### Crystals of space group I4mm: densities

The table lists the densities of 10 crystals of space group I4mm, calculated with MACE-MPA-0 in MACE. Unlike the other columns, the mean atomic mass is fixed by the formula.

\begin{tabular}{lrr}
\hline
crystal & density (g/cm³) & mean atomic mass (u) \\
\hline
TaW2MoSi6Ge2 & 9.4 & 79.9 \\
Hg5Te2SeS2 & 9.1 & 140.1 \\
BaHf2PbO6 & 9.0 & 79.8 \\
GdIrSi3 & 8.3 & 86.7 \\
GdInCuO4 & 7.6 & 57.1 \\
KLaWO4 & 6.8 & 60.8 \\
ZrNbAlN3 & 6.4 & 42.2 \\
La4Zn8AsP3C4 & 5.8 & 64.7 \\
Ca3VBiO7 & 4.8 & 41.0 \\
Sr2CaTi2O7 & 4.5 & 35.3 \\
\hline
\end{tabular}

Where the mean atomic mass is higher, the density tends to be higher too. Compare La4Zn8AsP3C4 and GdInCuO4: the mean atomic mass is 64.7 u against 57.1 u, so higher for La4Zn8AsP3C4, but the density of La4Zn8AsP3C4, 5.8 g/cm³, is lower than the 7.6 g/cm³ of GdInCuO4. The lower density of La4Zn8AsP3C4 comes from its larger volume per atom, 18.5 Å³ against 12.5 Å³ for GdInCuO4. This outweighs its heavier atoms. The highest density belongs to TaW2MoSi6Ge2 (9.4 g/cm³), the lowest to Sr2CaTi2O7 (4.5 g/cm³).

Calculations of this kind leave open whether all these crystals can be made. Some are known only on paper.